We calculated the mean nearest-neighbour distance, density of states near the Fermi level and work function of 10 films with (0001) faces that contain aluminium with PBEsol, using VASP. The results are given in the table.

| crystal | crystal structure | film | mean nearest-neighbour distance (Å) | DOS within 0.2 eV of the Fermi level (states/eV per atom) | work function (eV) |
|---|---|---|---|---|---|
| AlRh3(0001) | P6_3/mmc | 8.6 Å | 2.6054 | 1.247 | 4.9 |
| Al2Cu2Ir(0001) | – | 10 Å, Ir at the surface | 2.4186 | 0.584 | 4.8 |
| Al2Ni2Pt(0001) | – | 10 Å, Pt at the surface | 2.3593 | 0.524 | 4.6 |
| Al2CoCu2(0001) | – | 10 Å, Co at the surface | 2.3603 | 0.864 | 4.4 |
| Al3Cu2(0001) | – | 10 Å, Al at the surface | 2.4873 | 0.374 | 4.3 |
| AlMoSi(0001) | P3_212 | 6.6 Å | 2.5671 | 0.811 | 4.2 |
| Al(0001) | P6_3/mmc | 16.5 Å | 2.8236 | 0.423 | 4.2 |
| Al3Ni2(0001) | P-3m1 | 9.7 Å | 2.4031 | 0.256 | 4.1 |
| VAl3O6(0001) | – | 9 Å, V at the surface | 1.8360 | 0.510 | 3.4 |
| TiAl2Ni2(0001) | – | 10 Å, Ti at the surface | 2.4039 | 0.591 | 2.6 |

Al(0001) has the largest mean nearest-neighbour distance, at 2.8236 Å, and VAl3O6(0001) the smallest, at 1.8360 Å. In this set, the mean nearest-neighbour distance does not follow the work function in any clear way.